**Table of films that contain magnesium with ionisation energy, electron affinity and minimum direct gap**

The table below lists the ionisation energy, electron affinity and minimum direct gap of 8 films that contain magnesium, all calculated with PBE in GPAW.

| crystal | crystal structure | film | ionisation energy (eV) | electron affinity (eV) | minimum direct gap (eV) |
|---|---|---|---|---|---|
| MgSnAs2(11-20) | R3m | 8.6 Å | 5.1 | 4.518 | 0.563 |
| MgSiO3(100) | C2/m | 6.3 Å | 7.7 | 2.865 | 4.979 |
| MgSe(110) | zinc blende | 10.5 Å | 6.1 | 3.481 | 2.730 |
| MgCdO2(110) | P4/mmm | 4.6 Å | 4.3 | 3.822 | 2.011 |
| MgBe2Pb2S5(100) | C2/m | 19.3 Å | 5.3 | 4.860 | 1.048 |
| MgTe(10-10) | wurtzite | 12.0 Å | 5.8 | 3.379 | 2.438 |
| Mg3Zn4Cd2O9(010) | – | 15 Å, Cd at the surface | 5.3 | 4.429 | 0.923 |
| Mg2CdHgTe4(010) | Cm | 9.3 Å | 5.5 | 3.890 | 1.600 |

In this set, MgBe2Pb2S5(100) has the largest electron affinity, 4.860 eV, and MgSiO3(100) the smallest, 2.865 eV. As a rough rule, crystals with a larger minimum direct gap here tend to have a smaller electron affinity, though not in every case. For MgSe(110) and MgTe(10-10), the minimum direct gap is 2.730 eV and 2.438 eV, and the electron affinity is 3.481 eV and 3.379 eV. Here the crystal with the larger minimum direct gap has the larger electron affinity, against the tendency.